Below you will find 11 elemental crystals. Their volume per atom and density were calculated with TM, and VASP was the program used.

```
crystal,structure,volume per atom (Å³),density (g/cm³)
Si,diamond,19.81,2.4
Sn,diamond,34.35,5.7
Sn,I4_1/amd,26.12,7.5
In,hcp,25.07,7.6
Nb,Fd-3m,18.53,8.3
Nb,Fddd,18.15,8.5
Mn,fcc,10.56,8.6
Cu,P6_3/mmc,11.35,9.3
Co,hcp,10.45,9.4
Ru,hcp,13.52,12.4
Ir,hcp,14.14,22.6
```

Looking down the column, Sn (diamond) has the largest volume per atom in the table (34.35 Å³), while Co has the smallest (10.45 Å³). One trend stands out: when the volume per atom is larger, the density is in most cases lower. Exceptions do occur, such as Ir compared with Mn. With 14.14 Å³ against 10.56 Å³, Ir has the larger volume per atom, but its density (22.6 g/cm³) is higher than that of Mn (8.6 g/cm³). How can Ir be denser than Mn when its atoms take up more room? Its atoms are heavier on average, 192 u against 55 u. Since density is mean atomic mass over volume per atom, that difference in mass is what decides it. Another counterexample comes from Sn (I4_1/amd) and Si. If you look at the volume per atom, Sn (I4_1/amd) has the larger value (26.12 Å³ against 19.81 Å³). Now look at the density. Here Sn (I4_1/amd) has 7.5 g/cm³ and Si has 2.4 g/cm³, so the density of Sn (I4_1/amd) is higher than that of Si. Although the atoms of Sn (I4_1/amd) take up more room than those of Si, they are heavier on average (119 u against 28 u). Density is mean atomic mass over volume per atom, and here the larger mass outweighs the larger volume, so Sn (I4_1/amd) is denser.